Below are the band gap, volume per atom, effective electron mass and formation energy of 8 crystals that contain zinc, each calculated with r2SCAN+rVV10 using the unnamed code.

| crystal | structure | band gap (eV) | volume per atom (Å³) | electron mass (mₑ) | formation energy (eV/atom) |
|---|---|---|---|---|---|
| Zn5TeSe3S | Imm2 | 1.603 | 22.87 | 0.137 | -0.781 |
| MgZn3Cd2Se3S3 | P31m | 1.538 | 23.21 | 0.170 | -0.925 |
| Mg2Zn3CdSe3S3 | P31m | 1.942 | 22.85 | 0.191 | -1.058 |
| ZnPbSe2 | P6_3mc | 0.848 | 26.81 | 0.271 | -0.633 |
| TiZn4SiO8 | F-43m | 3.267 | 10.12 | 0.344 | -2.283 |
| ZnSnO2 | P4/nmm | 1.454 | 14.44 | 0.348 | -1.338 |
| ZnSO4 | F-43m | 5.235 | 19.59 | 0.524 | -1.491 |
| ZrZnO3 | R-3 | 4.464 | 11.55 | 2.030 | -2.826 |

Of all entries, ZnPbSe2 shows the largest volume per atom, 26.81 Å³. At the other end is TiZn4SiO8, with 10.12 Å³. I see a tendency for a higher formation energy to go with a larger volume per atom. It is not without exceptions. Compare Zn5TeSe3S with MgZn3Cd2Se3S3: Zn5TeSe3S has the higher formation energy (-0.781 eV/atom versus -0.925 eV/atom), but a volume per atom (22.87 Å³) that is smaller than that of MgZn3Cd2Se3S3 (23.21 Å³). The 4 crystals that contain selenium have a mean volume per atom of 23.94 Å³. The others average 13.93 Å³. A calculation like this cannot tell me whether all of these crystals can be made. Some of them are known only on paper.